Here we have 9 crystals of space group Cmcm, and for each one the table lists the Poisson's ratio and longitudinal speed of sound, all calculated with PBEsol in the unnamed code.

| crystal | Poisson's ratio | longitudinal speed of sound (km/s) |
|---|---|---|
| Zr3AlN | 0.2331 | 6.615 |
| Hf3AlN | 0.2346 | 5.060 |
| NiMoO4 | 0.2503 | 5.212 |
| TiV2C | 0.2726 | 8.114 |
| Ca2AuN | 0.2736 | 4.233 |
| MnSeO4 | 0.2849 | 4.891 |
| Ti3Ru | 0.3343 | 6.000 |
| ThAl2Pt | 0.3373 | 4.168 |
| ThIr | 0.4221 | 3.406 |

If we look down the Poisson's ratio column, ThIr has the highest Poisson's ratio, 0.4221, while Zr3AlN has the lowest Poisson's ratio, 0.2331. Broadly, crystals with a higher Poisson's ratio have a lower longitudinal speed of sound, though not every pair follows this.

One exception is TiV2C against Hf3AlN: TiV2C has the higher Poisson's ratio (0.2726 against 0.2346), yet its longitudinal speed of sound is higher, 8.114 km/s against 5.060 km/s. If you put Ti3Ru next to Ca2AuN, you see the tendency fail again. The Poisson's ratio of Ti3Ru is higher (0.3343 against 0.2736), but its longitudinal speed of sound (6.000 km/s) is higher than that of Ca2AuN (4.233 km/s). If we take just the 3 crystals that contain nitrogen, their Poisson's ratio averages 0.2471, against 0.3169 for the other crystals. Similar Poisson's ratio doesn't mean similar longitudinal speed of sound, as TiV2C (0.2726) and Ca2AuN (0.2736) show with a longitudinal speed of sound of 8.114 km/s and 4.233 km/s respectively.